# Minimum direct gaps in a set of crystals that contain gallium

For 9 crystals that contain gallium, I computed the minimum direct gaps with SIESTA at the vdW-DF level, and the results are collected in the following table. Before these calculations, I relaxed the crystal structures with PBEsol. Unlike the other columns, the mean atomic mass was not calculated but derived from the formula of each crystal. These calculations say nothing about whether every crystal listed can be made, and some exist only on paper.

| crystal | mean atomic mass (u) | minimum direct gap (eV) |
|---|---|---|
| YAl2Ga5O12 (R3) | 34.17 | 3.420 |
| BaGaBO3F2 (P6_3/m) | 37.98 | 5.838 |
| LaAl2Ga5O12 (R3) | 36.67 | 2.869 |
| ScAl2Ga5O12 (R3) | 31.98 | 3.716 |
| BaGaBH2O3 (P6_3/m) | 33.48 | 4.286 |
| ScGa2BN4 (Pm) | 31.41 | 2.729 |
| MgAlGaO4 (R3m) | 26.43 | 3.174 |
| YGa2BN4 (Pm) | 36.90 | 1.924 |
| Zn4Ga2O7 (P6_3/mmc) | 39.46 | 1.380 |

Sorting the crystals by mean atomic mass does not bring their minimum direct gaps into any recognizable pattern.